Calculations with PBE in the unnamed code give the defect formation energy, outward shift of the neighbours and maximum shift of a host atom of 11 gallium vacancies in crystals that contain arsenic, collected in the table.

```
crystal       crystal structure                                                                                defect  defect formation energy (eV)  mean outward shift of neighbours (Å)  max. shift of a host atom (Å)
Ga6AsP5                      Cm                                            Ga vacancy (site 3 of 6), cell of 35 atoms                          2.78                                  0.02                            0.6
Ga3InSb2As2                P3m1  Ga vacancy (site 2 of 3), +1.6% biaxial strain in the (0001) plane, cell of 31 atoms                          2.16                                 −0.26                            0.3
Ga2SbAs                   P-4m2                                                          Ga vacancy, cell of 31 atoms                          2.26                                 −0.30                            0.5
Al2Ga3As5                   R3m                                            Ga vacancy (site 2 of 3), cell of 39 atoms                          3.25                                 −0.19                            0.3
Al4Ga4Sb5As3                 Cm                                            Ga vacancy (site 2 of 4), cell of 31 atoms                          2.36                                 −0.22                            0.5
Ga3As2P                   I-4m2                                   Ga vacancy (next to 2 As and 2 P), cell of 29 atoms                          3.64                                 −0.20                            0.3
AlGa2In3As6                  Cm                                            Ga vacancy (site 2 of 2), cell of 35 atoms                          3.15                                 −0.20                            0.5
Ga3AsP2                    P3m1                                            Ga vacancy (next to 4 P), cell of 23 atoms                          4.03                                 −0.05                            0.1
GaInAs2                    Amm2                                            Ga vacancy (site 2 of 2), cell of 31 atoms                          3.17                                 −0.19                            0.3
Ga2AsP                       C2                                   Ga vacancy (next to 2 As and 2 P), cell of 35 atoms                          3.52                                 −0.15                            0.3
Ga4AsP3                    Amm2                                            Ga vacancy (next to 4 P), cell of 31 atoms                          4.21                                 −0.07                            0.1
```

Crystals with a higher defect formation energy tend to have a smaller maximum shift of a host atom. The trend does not hold for the Ga vacancy in AlGa2In3As6 and the Ga vacancy in Ga3InSb2As2. Although the defect formation energy of the Ga vacancy in AlGa2In3As6 is higher (3.15 eV versus 2.16 eV), its maximum shift of a host atom, 0.5 Å, is larger than that of the Ga vacancy in Ga3InSb2As2, 0.3 Å. The Ga vacancy in Ga4AsP3 has the highest defect formation energy in the table at 4.21 eV, while the Ga vacancy in Ga3InSb2As2 has the lowest at 2.16 eV. A mean defect formation energy of 2.26 eV is found for the 3 crystals that contain antimony, against 3.47 eV for all others.

All defects are neutral, and their energies refer to atoms exchanged with the pure elements.